A table of crystals of space group Cm with their effective hole mass and minimum direct gap

The table below lists the effective hole mass and minimum direct gap of 9 crystals of space group Cm, as calculated with revPBE in GPAW 26.7.0. The crystal structures used here had previously been relaxed with PBEsol.

| crystal | hole mass (mₑ) | minimum direct gap (eV) |
|---|---|---|
| Ga5As3P2 | 0.147 | 1.130 |
| Al2GaIn3N6 | 0.359 | 0.831 |
| Al3Ga2AsP4 | 0.280 | 2.027 |
| Ga7As3P4 | 0.173 | 1.366 |
| Ga5BP6 | 0.256 | 1.624 |
| Zn3Cd3Te5Se | 0.181 | 0.532 |
| Al2GaInO6 | 3.583 | 3.140 |
| Mg3Cd3Te5Se | 0.283 | 1.322 |
| CsRb3Se6 | 1.627 | 0.964 |

No consistent connection between the effective hole mass and the minimum direct gap can be discerned in these data. Of the crystals in the table, Al2GaInO6 has the largest effective hole mass, at 3.583 mₑ, and Ga5As3P2 the smallest, at 0.147 mₑ.